The table lists 18 point defects in crystals that contain sulfur with their maximum gap near the Fermi level and substitution energy. All values were calculated with PBE+D3(BJ) in Quantum ESPRESSO.

| crystal | crystal structure | defect | max. gap near the Fermi level (eV) | substitution energy (eV) |
|---|---|---|---|---|
| Sb2SeSI2 | Pmn2_1 | Mg-doped, cell of 24 atoms | 1.4 | −0.853 |
| Sn2Se3S | P2/m | Br-doped, cell of 24 atoms | 0.4 | −0.394 |
| Sn3SeS5 | P3m1 | Cl-doped, cell of 36 atoms | 0.5 | −0.275 |
| GaIn3Se2S2 | P3m1 | Al-doped, −3% biaxial strain in the (0001) plane, cell of 32 atoms | 1.2 | −0.243 |
| SbSBr | Pnma | Cl-doped, cell of 24 atoms | 1.7 | −0.143 |
| BiSbTe2S | R3m | Cl-doped, cell of 35 atoms | 0.2 | 0.040 |
| Sb2S3 | R-3m | Cl-doped, −0.5% biaxial strain in the (0001) plane, cell of 35 atoms | 0.3 | 0.214 |
| Ga2In2SeS3 | P3m1 | Cl-doped, cell of 32 atoms | 0.6 | 0.538 |
| SnSeS | Cm | Ga-doped, cell of 24 atoms | 0.5 | 0.640 |
| BiSb3Te5S | R3m | As-doped, cell of 40 atoms | 0.3 | 0.657 |
| GaIn3Se3S | P3m1 | Te-doped, cell of 32 atoms | 0.5 | 0.812 |
| Al4Te2SeS | P3m1 | Ge-doped, cell of 32 atoms | 0.2 | 1.511 |
| Ga4SeS3 | Cm | Hg-doped, cell of 32 atoms | 0.9 | 1.650 |
| In2SeS | Pm | As-doped, cell of 32 atoms | 0.2 | 1.758 |
| GaInS2 | R3m | Si-doped, cell of 28 atoms | 0.8 | 1.771 |
| SnS2 | P6_3mc | As-doped, cell of 24 atoms | 0.4 | 2.059 |
| Ga4Se3S | P3m1 | N-doped, cell of 32 atoms | 0.7 | 2.485 |
| HgS | P3_221 | N-doped, cell of 24 atoms | 0.6 | 3.620 |

Of the crystals in the table, 3 contain tellurium. They average 0.2 eV in maximum gap near the Fermi level. The remaining crystals average 0.7 eV. The maximum gap near the Fermi level does not follow the substitution energy in any clear way here. The defect energies are for neutral defects. Atoms are exchanged with the pure elements.